The table lists the net spin moment per atom and lattice parameter a of 9 crystals of the Cu3Au type, calculated with PBEsol in VASP.

```json
[
  {"crystal": "ErTl3", "net moment per atom (μB)": 0.621, "a (Å)": 4.6967},
  {"crystal": "ScNi3", "net moment per atom (μB)": 0.128, "a (Å)": 3.6536},
  {"crystal": "ErGa3", "net moment per atom (μB)": 0.619, "a (Å)": 4.1665},
  {"crystal": "MnPd3", "net moment per atom (μB)": 1.099, "a (Å)": 3.8530},
  {"crystal": "NdPt3", "net moment per atom (μB)": 0.681, "a (Å)": 4.1040},
  {"crystal": "GdRu3", "net moment per atom (μB)": 1.507, "a (Å)": 3.9917},
  {"crystal": "AlCo3", "net moment per atom (μB)": 0.943, "a (Å)": 3.5266},
  {"crystal": "PrPt3", "net moment per atom (μB)": 0.366, "a (Å)": 4.1023},
  {"crystal": "Ce3Sn", "net moment per atom (μB)": 0.483, "a (Å)": 4.6822}
]
```

The net spin moment per atom and the lattice parameter a show no clear relation in this table. Across the table the lattice parameter a ranges from 3.5266 Å for AlCo3 to 4.6967 Å for ErTl3.